Crystals that contain indium: calculated Young's modulus and longitudinal speed of sound

The table gives the Young's modulus and longitudinal speed of sound calculated for 15 crystals that contain indium. The calculations were performed with the unnamed plane-wave code at the PBEsol level. It should be kept in mind that such calculations give no indication of whether every one of these crystals can be synthesized. Some are known only on paper.

```json
[
  {"crystal": "In3As2P (Cmc2_1)", "Young's modulus (GPa)": 70.45, "longitudinal speed of sound (km/s)": 4.201},
  {"crystal": "InCuSeS (Cc)", "Young's modulus (GPa)": 66.20, "longitudinal speed of sound (km/s)": 4.358},
  {"crystal": "GaIn2AsP2 (Cc)", "Young's modulus (GPa)": 90.63, "longitudinal speed of sound (km/s)": 4.814},
  {"crystal": "MnGaInTe4 (I-4)", "Young's modulus (GPa)": 39.54, "longitudinal speed of sound (km/s)": 2.980},
  {"crystal": "In2SeS (P4/nmm)", "Young's modulus (GPa)": 52.94, "longitudinal speed of sound (km/s)": 3.793},
  {"crystal": "In2Rh (P4/mmm)", "Young's modulus (GPa)": 126.14, "longitudinal speed of sound (km/s)": 4.437},
  {"crystal": "AlIn2BP4 (Cm)", "Young's modulus (GPa)": 106.56, "longitudinal speed of sound (km/s)": 5.841},
  {"crystal": "In5AsP3N (R3m)", "Young's modulus (GPa)": 75.97, "longitudinal speed of sound (km/s)": 4.519},
  {"crystal": "Ga2In3As3P2 (R3m)", "Young's modulus (GPa)": 84.40, "longitudinal speed of sound (km/s)": 4.572},
  {"crystal": "Sc2InN3 (Immm)", "Young's modulus (GPa)": 315.93, "longitudinal speed of sound (km/s)": 7.940},
  {"crystal": "InCuSe2 (C2/m)", "Young's modulus (GPa)": 63.71, "longitudinal speed of sound (km/s)": 3.842},
  {"crystal": "ZnInCuSe3 (Cm)", "Young's modulus (GPa)": 64.92, "longitudinal speed of sound (km/s)": 4.113},
  {"crystal": "Ga3InN4 (I4/mmm)", "Young's modulus (GPa)": 324.20, "longitudinal speed of sound (km/s)": 7.083},
  {"crystal": "In2TeSe (P4/mmm)", "Young's modulus (GPa)": 62.06, "longitudinal speed of sound (km/s)": 3.542},
  {"crystal": "AlGaIn2As3P (Cm)", "Young's modulus (GPa)": 88.31, "longitudinal speed of sound (km/s)": 4.771}
]
```

In most cases, the Young's modulus is higher where the longitudinal speed of sound is higher. A deviation is observed for AlGaIn2As3P compared with In2Rh. Its longitudinal speed of sound is higher (4.771 km/s against 4.437 km/s), but its Young's modulus (88.31 GPa) is lower than that of In2Rh (126.14 GPa).